**Results for crystals that contain gallium: Poisson's ratio, estimated Vickers hardness and elastic constant C13**

The table below lists the Poisson's ratio, estimated Vickers hardness and elastic constant C13 of 13 crystals that contain gallium, all calculated with MACE-MPA-0 in MACE.

| crystal | structure | Poisson's ratio | estimated Vickers hardness (GPa) | C13 (GPa) |
|---|---|---|---|---|
| AlGa4N5 | I-4 | 0.24 | 14.98 | 121.3 |
| Al5GaN6 | P31m | 0.25 | 16.36 | 84.0 |
| Al2Ga3InP3N3 | P31m | 0.28 | 6.90 | 54.5 |
| AlGa4Sb5 | I-4 | 0.28 | 3.86 | 39.7 |
| AlGa3Sb3As | R3m | 0.28 | 3.90 | 27.0 |
| Ga4InSb5 | I-4 | 0.28 | 3.61 | 37.9 |
| AlGa3SbAs3 | P3m1 | 0.29 | 4.19 | 29.7 |
| Al3Ga2InP6 | P31m | 0.29 | 6.29 | 45.8 |
| GaBP2 | R3m | 0.29 | 6.96 | 64.0 |
| Al3Ga2AsP4 | R3m | 0.30 | 6.29 | 49.9 |
| GaIn4Sb5 | I-4m2 | 0.31 | 2.81 | 35.3 |
| GaB2P3 | P3m1 | 0.32 | 6.98 | 74.4 |
| Al2Ga6As7N | P3m1 | 0.33 | 4.22 | 42.9 |

The elastic constant C13 follows the estimated Vickers hardness fairly well here. In most pairs of crystals, the one with the higher estimated Vickers hardness also has the higher elastic constant C13. AlGa3Sb3As and Ga4InSb5 are an example that does not fit. Although the estimated Vickers hardness of AlGa3Sb3As is higher (3.90 GPa, versus 3.61 GPa for Ga4InSb5), its elastic constant C13 is lower (27.0 GPa, versus 37.9 GPa).